### Values of surface energy and band gap in a set of films that contain oxygen

Below are r2SCAN values of surface energy and band gap for 9 films that contain oxygen, all calculated with the unnamed code.

| crystal | crystal structure | film | surface energy (J/m²) | band gap (eV) |
|---|---|---|---|---|
| NaBiO3(11-20) | R-3 | 5.6 Å | 0.82 | 1.44 |
| GaInO3(0001) | R-3 | 18.8 Å | 1.33 | 2.34 |
| TiGeO4(010) | Cmmm | 6.4 Å | 0.85 | 2.25 |
| MgZn2O3(010) | Imm2 | 14.7 Å | 1.17 | 2.11 |
| ZnCd3O4(010) | C2/m | 8.2 Å | 1.46 | 0.00 |
| Ba3ZnN2O(110) | P4/mmm | 11.5 Å | 0.39 | 0.69 |
| MgBi2O6(100) | P4_2/mnm | 9.7 Å | 1.14 | 0.97 |
| SiGeO4(010) | Cmmm | 12.3 Å | 1.23 | 3.16 |
| Li2ScInO4(100) | I-4m2 | 8.5 Å | 0.96 | 3.15 |

Compared across the table, surface energy and band gap follow no evident pattern. Of all entries, ZnCd3O4(010) has the highest surface energy, at 1.46 J/m², and Ba3ZnN2O(110) the lowest surface energy, at 0.39 J/m².